Surface energy and mean nearest-neighbour distance calculated for films that contain arsenic

The following table contains surface energy and mean nearest-neighbour distance for 7 films that contain arsenic. The values were calculated with UPET 0.3.1 at the PET-OMAD-S level.

| crystal | crystal structure | film | surface energy (J/m²) | mean nearest-neighbour distance (Å) |
|---|---|---|---|---|
| AlB2AsP2(11-20) | P3m1 | 7.0 Å | 1.1 | 2.01 |
| In4CdAs4S(11-20) | R3m | 6.5 Å | 0.5 | 2.58 |
| AlB3As2P2(11-20) | R3m | 8.5 Å | 1.1 | 2.01 |
| AlGa2As2P(100) | I-4m2 | 4.0 Å | 0.6 | 2.35 |
| AlGa2SbAs2(100) | I-4m2 | 6.3 Å | 0.6 | 2.48 |
| Al3AsP2(100) | Pmn2_1 | 9.9 Å | 0.9 | 2.36 |
| AlGa2As3(010) | Imm2 | 6.0 Å | 0.7 | 2.44 |

The mean nearest-neighbour distance is mostly smaller where the surface energy is higher. An exception is formed by AlGa2As3(010) and AlGa2As2P(100): the surface energy of AlGa2As3(010) (0.7 J/m²) is higher than that of AlGa2As2P(100) (0.6 J/m²), yet its mean nearest-neighbour distance (2.44 Å) is larger than that of AlGa2As2P(100) (2.35 Å).